Films that contain chlorine: minimum direct gap, electron affinity and ionisation energy

For 9 films that contain chlorine I calculated minimum direct gap, electron affinity and ionisation energy with PBE. The runs were done in VASP, and the results are in the table. The input structures are PBEsol-relaxed.

```
crystal           crystal structure                               film  minimum direct gap (eV)  electron affinity (eV)  ionisation energy (eV)
BaHCl(100)                        –             9 Å, Ba at the surface                    3.600                   1.225                     4.8
Sb2PClO(100)                 P4/nmm                              3.9 Å                    0.774                   4.140                     4.9
CsCl(110)                 rock salt                             14.6 Å                    4.316                   1.184                     5.5
K2Na3Cl5(001)                     –             14 Å, K at the surface                    4.702                   0.840                     5.5
Si2Ge2Cl(010)                     –  13 Å, H-capped, Cl at the surface                    0.523                   5.244                     5.6
TlBiCl4(010)                   Cmmm                             20.2 Å                    1.809                   4.743                     6.5
Cs2HfCl6(111)                 Fm-3m                             11.9 Å                    4.301                   2.529                     6.8
ZnCl2(100)                   Pna2_1                             12.8 Å                    3.277                   3.816                     7.1
Mg3H2Br2Cl2(100)                  –             7 Å, Br at the surface                    4.318                   3.020                     7.2
```

There is an inverse tendency between electron affinity and minimum direct gap. Where the electron affinity is larger, the minimum direct gap is mostly smaller. Mg3H2Br2Cl2(100) and BaHCl(100) do not fit the tendency. The electron affinity of Mg3H2Br2Cl2(100) is larger (3.020 eV against 1.225 eV), while its minimum direct gap is larger (4.318 eV against 3.600 eV). Minimum direct gap ranges from 0.523 eV for Si2Ge2Cl(010) to 4.702 eV for K2Na3Cl5(001).